**Calculated values of basal-plane Drude plasma energy, elastic constant C11 and minimum optical phonon frequency across crystals of space group P4/mmm that contain nickel**

For 11 crystals of space group P4/mmm that contain nickel, we calculated the basal-plane Drude plasma energy, elastic constant C11 and minimum optical phonon frequency with PBEsol, using VASP 6.6.1, and the results are collected in the table below.

```
crystal   basal-plane Drude plasma energy (eV)  C11 (GPa)  min. optical phonon at Γ (cm⁻¹)
NiIr3                                      7.8     636.94                           108.43
NiW                                        7.1     526.11                           174.53
NiPt2Re                                    6.1     399.66                            96.89
FeNi                                       6.5     384.85                           212.12
FeNiPt2                                    6.2     355.81                           103.00
ZnNi                                       5.5     262.57                           224.70
Ti3Ni2Mo                                   4.6     242.38                            88.19
NiAg                                       5.8     240.54                           172.37
InNiAu2                                    6.3     187.92                            60.03
In4NiAg                                    7.2     113.79                            72.88
NiAuSn4                                    6.7     107.90                            59.69
```

The values of the basal-plane Drude plasma energy span from 4.6 eV, found for Ti3Ni2Mo, to 7.8 eV, found for NiIr3. Across these crystals, knowing the minimum optical phonon frequency says little about the basal-plane Drude plasma energy.